The table lists elastic constant C12, volume per atom, Young's modulus and longitudinal speed of sound for 13 crystals that contain platinum. We compute every value with PBEsol, running VASP 6.6.1.

```
crystal         structure  C12 (GPa)  volume per atom (Å³)  Young's modulus (GPa)  longitudinal speed of sound (km/s)
PtTe2                Pa-3      87.66                23.847                   81.6                               3.746
Na2Pt            P6_3/mmc      38.99                20.572                   28.7                               2.711
Ti4PdPt3Sn4         P-43m     115.61                19.375                  155.4                               4.819
PtSe2                Pa-3     105.00                19.290                  104.7                               4.234
Nb3Pt               Pm-3n     131.78                16.855                  236.7                               5.429
LiMg2Pt           Heusler      63.48                16.121                   96.3                               4.419
Al3Pt2              P-3m1     116.17                15.870                  211.7                               5.293
Al3Pt               P-6m2      92.18                15.628                   83.1                               4.565
MgTiPt2            P4/mmm      91.61                15.214                  208.4                               4.607
NiPt2Sn            P4/mmm     178.72                14.958                  217.8                               4.552
PtRhSi       half-Heusler     135.73                14.648                  229.0                               5.330
Pt3Ru          Cu3Au type     244.60                14.579                  321.7                               4.880
TiCu4Pt             F-43m     137.26                12.505                  203.2                               5.169
```

The elastic constant C12 runs from 38.99 GPa for Na2Pt up to 244.60 GPa for Pt3Ru. If we compare any two crystals, the one with the higher elastic constant C12 most often has the higher Young's modulus as well.

One exception shows up with Ti4PdPt3Sn4 and MgTiPt2: Ti4PdPt3Sn4 has the higher elastic constant C12 (115.61 GPa against 91.61 GPa), and still its Young's modulus is lower, 155.4 GPa against 208.4 GPa. The same thing happens with NiPt2Sn and Nb3Pt. Going from Nb3Pt to NiPt2Sn, the elastic constant C12 rises from 131.78 GPa to 178.72 GPa, and still the Young's modulus of NiPt2Sn, at 217.8 GPa, is lower than the 236.7 GPa of Nb3Pt. With 92.18 GPa for Al3Pt and 91.61 GPa for MgTiPt2, the elastic constant C12 barely differs, yet we get 83.1 GPa and 208.4 GPa for the Young's modulus.